Crystals with the fcc structure, with computed volume per atom and density

Calculations with PBEsol in the unnamed code were carried out for 17 crystals with the fcc structure, and the resulting volume per atom and density are tabulated below.

| crystal | volume per atom (Å³) | density (g/cm³) |
|---|---|---|
| Be | 7.8 | 1.9 |
| B | 5.8 | 3.1 |
| Tl | 28.4 | 12.0 |
| K | 71.3 | 0.9 |
| H | 2.9 | 0.6 |
| Nb | 18.2 | 8.5 |
| F | 9.2 | 3.4 |
| Na | 36.1 | 1.1 |
| Au | 17.0 | 19.2 |
| Mg | 22.7 | 1.8 |
| Si | 14.0 | 3.3 |
| Lu | 27.3 | 10.7 |
| Y | 30.8 | 4.8 |
| S | 14.9 | 3.6 |
| Se | 19.3 | 6.8 |
| Fe | 9.9 | 9.4 |
| Hf | 21.6 | 13.7 |

The highest density in the table is found for Au, at 19.2 g/cm³, and the lowest density for H, at 0.6 g/cm³. No clear relation between the density and the volume per atom can be seen in this table. The density is obtained as the mean atomic mass divided by the volume per atom. With the mass in u and the volume in Å³, the quotient is multiplied by 1.6605 to give g/cm³.